Calculated values of minimum direct gap and density are tabulated for 6 crystals that contain sulfur. The method is vdW-DF2 and the program SIESTA 5.4.2.

```
crystal            minimum direct gap (eV)  density (g/cm³)
Zn3CdSe2S2 (P3m1)                     0.38            4.462
K5NaS3 (P-62m)                        1.11            1.743
MgZn3Se2S2 (P3m1)                     1.24            3.848
CS2 (rutile)                          2.72            1.486
CaWS4 (I4_1/a)                        0.91            3.722
Cd2SeS (R3m)                          0.29            4.741
```

Cd2SeS has the highest density in the table (4.741 g/cm³) and CS2 the lowest (1.486 g/cm³). The minimum direct gap tends to fall as the density rises. Compare MgZn3Se2S2 with K5NaS3: the density is 3.848 g/cm³ and 1.743 g/cm³ respectively, so MgZn3Se2S2 has the higher density, yet its minimum direct gap is larger (1.24 eV against 1.11 eV).